**Worked example on crystals of two elements: density of states near the Fermi level and Fermi velocity**

The values in the table were not taken from experiment but calculated with optB88-vdW in CP2K 2026.2: they gave the density of states near the Fermi level and Fermi velocity of 9 crystals of two elements. Before these calculations, the crystal structures had been relaxed with PBE.

| crystal | structure | DOS within 0.2 eV of the Fermi level (states/eV per atom) | mean Fermi velocity (×10⁵ m/s) |
|---|---|---|---|
| NbNi3 | I4/mmm | 0.437 | 3.954 |
| NbN | NiAs type | 0.200 | 4.608 |
| RhRu2 | Immm | 1.118 | 4.810 |
| VSi2 | I4/mmm | 0.422 | 4.878 |
| PtRu2 | Immm | 0.825 | 4.915 |
| MoP | WC type | 0.398 | 6.058 |
| TaSi2 | I4/mmm | 0.284 | 7.405 |
| PtSb2 | P-3m1 | 0.597 | 8.442 |
| ZrN | rock salt | 0.335 | 10.192 |

In this set, the Fermi velocity ranged from 3.954 ×10⁵ m/s for NbNi3 to 10.192 ×10⁵ m/s for ZrN. Sorting the crystals by density of states near the Fermi level left their Fermi velocity values in no recognisable order.